The table below lists the defect formation energy and density of states near the Fermi level of 12 point defects in crystals that contain rhodium, calculated with r2SCAN in VASP.

```
crystal    crystal structure                                                       defect  defect formation energy (eV)  DOS within 0.4 eV of the Fermi level (states/eV per atom)
LiRh2Si2              P4/mbm                                 Rh vacancy, cell of 29 atoms                          2.44                                                       0.25
RhTe2                   Pa-3                                 Te vacancy, cell of 23 atoms                          1.75                                                       0.59
ThGaRh                 P-62m  Th-on-Rh antisite (next to 6 Ga and 3 Th), cell of 27 atoms                          4.17                                                       0.60
Al2Rh                 P4/mmm                                 Rh vacancy, cell of 23 atoms                          0.83                                                       0.36
Pt5Rh3                I4/mmm        Rh vacancy (next to 10 Pt and 2 Rh), cell of 31 atoms                          0.78                                                       1.52
Rh3Pb2Se2               R-3m            Rh-on-Pb antisite (8-fold site), cell of 28 atoms                          2.62                                                       0.62
CaRh2B2                 Fddd                          Ca-on-Rh antisite, cell of 30 atoms                          4.68                                                       0.30
ThAlRh                 P-62m                             B interstitial, cell of 28 atoms                          1.32                                                       0.57
RhRu11                  Amm2                             H interstitial, cell of 37 atoms                          0.33                                                       0.77
PtRh                    R-3m                                 Rh vacancy, cell of 31 atoms                          1.17                                                       1.51
Zr2Rh                 I4/mcm                                 Rh vacancy, cell of 23 atoms                          3.07                                                       1.24
Rh2Bi           antifluorite                            Rh interstitial, cell of 25 atoms                          0.11                                                       0.49
```

For the crystals listed, the defect formation energy gives no reliable indication of the density of states near the Fermi level. At the two ends of the range in defect formation energy are the Rh interstitial in Rh2Bi, with 0.11 eV, and the Ca-on-Rh antisite in CaRh2B2, with 4.68 eV.